### Table of minimum optical phonon frequency, maximum zone-centre phonon frequency without LO shift and density for crystals that contain lead

Each row is one of 13 crystals that contain lead. The columns hold the minimum optical phonon frequency, maximum zone-centre phonon frequency without LO shift and density. We calculated them in UPET 0.3.1 with PET-MAD-S 1.6.

| crystal | min. optical phonon at Γ (cm⁻¹) | max. phonon at Γ, no LO shift (cm⁻¹) | density (g/cm³) |
|---|---|---|---|
| SnPb (I-4m2) | 29 | 93.25 | 8.94 |
| La5Pb3 (P6_3/mcm) | 27 | 119.00 | 7.76 |
| CuPt2Pb (Heusler) | 58 | 131.45 | 16.60 |
| Cu2AgPb (F-43m) | 71 | 133.91 | 10.84 |
| AgSiPb (P6_3/mmc) | −30 | 212.43 | 8.67 |
| SrPbS3 (R3m) | −384 | 221.36 | 5.23 |
| ScPb2PSe6 (Fm-3m) | −109 | 250.89 | 6.33 |
| CaPb2Cl6 (I4/mmm) | −39 | 274.30 | 4.15 |
| PtPb3S8 (R-3m) | 46 | 321.02 | 5.88 |
| HfSn2Pb3S9 (Cmmm) | −135 | 432.65 | 5.82 |
| Sc3PbB (Pm-3m) | 110 | 479.16 | 5.75 |
| Be2PbP2 (P-3m1) | 41 | 485.02 | 5.58 |
| Si3Ge2PbC2 (Pmm2) | 46 | 945.05 | 5.25 |

Crystals with a higher maximum zone-centre phonon frequency without LO shift tend to have a lower density. Compare HfSn2Pb3S9 with SrPbS3. The maximum zone-centre phonon frequency without LO shift is 432.65 cm⁻¹ for HfSn2Pb3S9 and 221.36 cm⁻¹ for SrPbS3. By the tendency, you would expect the opposite of what we find: the density of HfSn2Pb3S9 is higher, 5.82 g/cm³ against 5.23 g/cm³. Compare CuPt2Pb with Cu2AgPb. The maximum zone-centre phonon frequency without LO shift is almost equal (131.45 cm⁻¹ and 133.91 cm⁻¹). The density is not: 16.60 g/cm³ for CuPt2Pb, 10.84 g/cm³ for Cu2AgPb. A quick word on the phonon table. Negative entries are not real negative frequencies. They mark imaginary ones, and those show that this form of the structure is not stable.